The minimum direct gaps of 14 crystals that contain phosphorus appear in the table that follows. They come from calculations with PBEsol+D3(BJ), carried out in GPAW. Before these calculations were made, each structure was relaxed using r2SCAN. Unlike the other columns, the mean atomic mass needs no calculation beyond the formula itself.

\begin{tabular}{lrrr}
\hline
crystal & structure & minimum direct gap (eV) & mean atomic mass (u) \\
\hline
Ga4SbP3 & P-43m & 0.387 & 62 \\
Ga2InAs2P & Imm2 & 0.454 & 73 \\
Ga5As4P & Imm2 & 0.689 & 68 \\
NaZnP & P4/nmm & 0.823 & 40 \\
SnBiPS6 & R3 & 0.855 & 61 \\
Ga5As3P2 & Imm2 & 0.955 & 64 \\
Al2InAsP2 & Imm2 & 1.149 & 51 \\
Ag6SbPSe6 & R3 & 1.170 & 91 \\
CaBe2P2 & P-3m1 & 1.387 & 24 \\
Al4GaP5 & Imm2 & 1.497 & 33 \\
NaMgP & P4/nmm & 1.624 & 26 \\
Mg3P2 & P-3m1 & 1.799 & 27 \\
Ca3P2 & P-3m1 & 1.900 & 36 \\
Al4GaP5 & I-4 & 1.938 & 33 \\
\hline
\end{tabular}

The minimum direct gap is largest for Al4GaP5 (I-4) (1.938 eV) and smallest for Ga4SbP3 (0.387 eV). Crystals with a larger minimum direct gap tend, on the whole, to have a lower mean atomic mass.

This does not hold for every pair. Although the minimum direct gap of Ag6SbPSe6 (1.170 eV) is larger than that of Ga4SbP3 (0.387 eV), the mean atomic mass of Ag6SbPSe6 is higher: 91 u against 62 u. Although Al2InAsP2 and Ag6SbPSe6 share practically the same minimum direct gap (1.149 eV, 1.170 eV), their mean atomic masses of 51 u and 91 u are clearly apart. Averaged over the 4 crystals that contain arsenic, the minimum direct gap comes to 0.812 eV, compared with 1.338 eV for the rest.